## A table of lattice parameter a, formation energy and density for crystals of space group F-43m that contain oxygen

Here we have 10 crystals of space group F-43m that contain oxygen, and for each one the table lists the lattice parameter a, formation energy and density, all calculated with PBEsol in GPAW.

| crystal | a (Å) | formation energy (eV/atom) | density (g/cm³) |
|---|---|---|---|
| ZnSeO4 | 7.32 | −0.02 | 3.522 |
| ZnSO4 | 7.80 | −1.41 | 2.260 |
| BaSrSnPbO6 | 8.34 | −2.00 | 7.407 |
| BaNaCePO6 | 7.94 | −2.58 | 5.669 |
| KLaHfSnO6 | 8.14 | −2.68 | 7.026 |
| BaSrTiSnO6 | 8.03 | −2.75 | 6.248 |
| SrMgHfTiO6 | 7.94 | −2.94 | 5.764 |
| KBaHfNbO6 | 8.16 | −3.02 | 6.646 |
| NaLaHfTiO6 | 7.95 | −3.11 | 6.410 |
| SrCaZrTiO6 | 7.98 | −3.23 | 4.746 |

Nothing in the table has a lattice parameter a above that of BaSrSnPbO6, 8.34 Å, or below that of ZnSeO4, 7.32 Å. Most of the time, the crystal with the larger lattice parameter a is also the one with the higher density. Not every pair fits. With 7.98 Å, SrCaZrTiO6 has a larger lattice parameter a than SrMgHfTiO6 (7.94 Å), and still its density of 4.746 g/cm³ is lower than that of SrMgHfTiO6, 5.764 g/cm³. Here's one grouping: 3 crystals that contain tin, with a mean lattice parameter a of 8.17 Å, and the others, with a mean of 7.87 Å.